The density and volume per atom of crystals of two elements

I used VASP 6.6.1 with PBE to calculate the density and volume per atom for 10 crystals of two elements. The table gives the values I obtained. The column with the mean atomic mass only depends on the formula, so it is not a calculated result.

| crystal | density (g/cm³) | volume per atom (Å³) | mean atomic mass (u) |
|---|---|---|---|
| InCd2 (rutile) | 5.833 | 32.2 | 113.2 |
| Cs3Pt (Cu3Au type) | 5.392 | 45.7 | 148.5 |
| Si15C7 (P1) | 2.648 | 14.4 | 23.0 |
| LiBe (CsCl type) | 1.187 | 11.2 | 8.0 |
| Rb2Mn (antifluorite) | 1.965 | 63.6 | 75.3 |
| Ti6Ge (I4/mmm) | 4.565 | 18.7 | 51.4 |
| Ge2Sb (antifluorite) | 5.552 | 26.6 | 89.0 |
| SiP7 (P-43m) | 2.504 | 20.3 | 30.6 |
| GeN (Fd-3m) | 5.815 | 12.4 | 43.3 |
| Li3F (P31m) | 1.150 | 14.4 | 10.0 |

At the top of the range for density is InCd2 with 5.833 g/cm³, and at the bottom is Li3F with 1.150 g/cm³. When I compared the mean atomic mass with the density, a higher mean atomic mass was most of the time linked to a higher density.

For Cs3Pt and GeN, the relation is reversed. The mean atomic mass of Cs3Pt is higher (148.5 u against 43.3 u), but its density is lower (5.392 g/cm³ against 5.815 g/cm³). At first it seemed odd to me that Cs3Pt is less dense than GeN while having heavier atoms. The explanation is that the volume per atom is 45.7 Å³ in Cs3Pt against 12.4 Å³ in GeN, and density is mean atomic mass divided by volume per atom.

Compared with measured values, volumes from PBE are usually slightly too large, and the densities slightly too low as a result.